This entry covers 10 point defects in crystals that contain copper. Their density of states near the Fermi level and defect formation energy come from PBE calculations run in CP2K.

| crystal | crystal structure | defect | DOS within 0.4 eV of the Fermi level (states/eV per atom) | defect formation energy (eV) |
|---|---|---|---|---|
| Al3CuPt | P3m1 | Cu vacancy, cell of 29 atoms | 0.2 | 0.863 |
| InCu2Ag3 | P-6m2 | In vacancy, cell of 23 atoms | 0.3 | −0.615 |
| CuO | P4_2/mmc | O interstitial, cell of 33 atoms | 0.5 | 1.940 |
| Li2CuS2 | P-4m2 | S interstitial, cell of 31 atoms | 0.5 | 0.565 |
| TiAl4Cu | Cmmm | Al-on-Cu antisite, cell of 24 atoms | 0.5 | 0.710 |
| Cr2CuS4 | spinel | Cr vacancy, cell of 27 atoms | 0.4 | 4.120 |
| AlCu | R-3m | N interstitial, cell of 33 atoms | 0.3 | 0.541 |
| Sr2CuO3 | Immm | O vacancy (next to 2 Cu), cell of 29 atoms | 0.1 | 2.520 |
| Al4CuRh | I422 | Cu vacancy, cell of 23 atoms | 0.4 | 1.127 |
| AlCuRu | Fmmm | Ru-on-Al antisite, cell of 24 atoms | 0.8 | 0.896 |

No clear link between the density of states near the Fermi level and the defect formation energy shows up in these results. The highest density of states near the Fermi level belongs to the Ru-on-Al antisite in AlCuRu, and the lowest to the O vacancy in Sr2CuO3. The defects carry no charge, and the energies assume atoms are exchanged with the pure elements.